Substitution energy, distance to the site's neighbours and change in volume per atom of sulfur-doped crystals

8 sulfur-doped crystals were calculated with PET-OMAD-S in UPET. The table gives their substitution energy, distance to the site's neighbours and change in volume per atom.

| crystal | crystal structure | defect | substitution energy (eV) | mean distance to neighbours (Å) | change in volume (%) |
|---|---|---|---|---|---|
| Hf5C2N3 | R-3m | S-doped, cell of 30 atoms | 1.941 | 2.4768 | 3.106 |
| SiGe | I-4m2 | S-doped, −0.8% biaxial strain in the (001) plane, cell of 30 atoms | 1.119 | 2.4582 | 0.497 |
| Pd3P | Pnma | S-doped, cell of 32 atoms | 1.240 | 2.4278 | 0.372 |
| NaMgAs | P4/nmm | S-doped, cell of 24 atoms | -0.894 | 3.0707 | 0.239 |
| ZnSnAs2 | I-42d | S-doped, cell of 32 atoms | -0.427 | 2.5342 | -0.312 |
| PdSbSe | P2_13 | S-doped, cell of 24 atoms | 0.013 | 2.5467 | -0.841 |
| PdPtTe4 | P-3m1 | S-doped, cell of 24 atoms | 0.332 | 2.4799 | -1.225 |
| InSb | zinc blende | S-doped, cell of 32 atoms | -0.618 | 2.6951 | -1.289 |

- Crystals with a larger distance to the site's neighbours mostly have a lower substitution energy.
- Counterexample: S-doped Hf5C2N3, distance to the site's neighbours 2.4768 Å, substitution energy 1.941 eV, against S-doped SiGe, distance to the site's neighbours 2.4582 Å, substitution energy 1.119 eV. The distance to the site's neighbours is larger for S-doped Hf5C2N3, the substitution energy higher.
- Similar distance to the site's neighbours does not mean similar substitution energy: S-doped Hf5C2N3 and S-doped PdPtTe4 have 2.4768 Å and 2.4799 Å, yet 1.941 eV and 0.332 eV.
- The substitution energy is highest for S-doped Hf5C2N3 at 1.941 eV and lowest for S-doped NaMgAs at -0.894 eV.